Quantum ESPRESSO calculations with PBEsol gave the elastic constant C13, formation energy, elastic constant C11 and elastic constant C12 of the 7 crystals that contain oxygen set out in the table.

```
crystal,C13 (GPa),formation energy (eV/atom),C11 (GPa),C12 (GPa)
Mg3ZnO4 (R-3m),80.4,-2.431,322,93.32
BaTaSbO6 (P312),51.1,-2.467,204,106.09
TiO2 (I4_1/amd),149.5,-3.157,357,155.75
InHgO (P4/mmm),65.2,-0.138,92,75.16
K2TaNbO6 (P4/mmm),76.2,-2.682,353,159.79
LiBiO3 (R-3),18.3,-1.208,167,78.08
Ti2N2O (I4/mmm),137.6,-2.064,221,187.05
```

Formation energy runs from -3.157 eV/atom for TiO2 up to -0.138 eV/atom for InHgO. By and large, the elastic constant C11 falls as the formation energy rises. Crystals whose formation energy is higher tend to have an elastic constant C11 that is lower. Compare Mg3ZnO4 and BaTaSbO6. Although Mg3ZnO4 has the higher formation energy (-2.431 eV/atom, with -2.467 eV/atom for BaTaSbO6), its elastic constant C11 is higher, at 322 GPa against 204 GPa. Although the formation energy of Mg3ZnO4 (-2.431 eV/atom) is close to that of BaTaSbO6 (-2.467 eV/atom), the elastic constant C11 is quite different, 322 GPa for Mg3ZnO4 and 204 GPa for BaTaSbO6.